## Table of densities of states near the Fermi level, crystals that contain tantalum

Calculated values of densities of states near the Fermi level follow for 18 crystals that contain tantalum. Method: LDA (VWN). Program: FLEUR. The input structures had already been relaxed using PBEsol. The calculations do not give the mean atomic mass. The formula fixes it.

| crystal | structure | mean atomic mass (u) | DOS within 0.2 eV of the Fermi level (states/eV per atom) |
|---|---|---|---|
| Ta2Co3NiRu2 | C2/m | 99.94 | 1.04 |
| Ta3Nb2C5 | R-3m | 78.87 | 0.33 |
| TaN | NiAs type | 97.48 | 0.17 |
| TaWMo2C4 | P-6m2 | 75.59 | 0.30 |
| HfTaVC2 | R3m | 86.88 | 0.41 |
| TaV2WC4 | C2/m | 64.34 | 0.44 |
| Ta2Co3RhRu2 | C2/m | 105.47 | 1.00 |
| HfTaO4 | P4/mmm | 70.57 | 0.72 |
| TaAl2 | P6_222 | 78.30 | 0.70 |
| Ta2VC3 | Immm | 74.81 | 0.43 |
| TaP | WC type | 105.96 | 0.16 |
| TaGe2 | P6_222 | 108.74 | 0.38 |
| Ta2Nb3 | R-3m | 128.12 | 1.31 |
| TaN | WC type | 97.48 | 0.04 |
| HfTa3CN3 | Pm-3m | 96.92 | 0.39 |
| Zr2HfTaMo2 | Imm2 | 122.30 | 1.06 |
| TaWGe4 | P4/mmm | 109.22 | 0.29 |
| Ta2W3 | R-3m | 182.68 | 0.41 |

The mean atomic mass does not follow the density of states near the Fermi level in any clear way in this set. The density of states near the Fermi level ranges from 0.04 states/eV per atom for TaN (WC type) to 1.31 states/eV per atom for Ta2Nb3. For crystals that contain nitrogen (3 of them), the average density of states near the Fermi level is 0.20 states/eV per atom. For the others it is 0.60 states/eV per atom.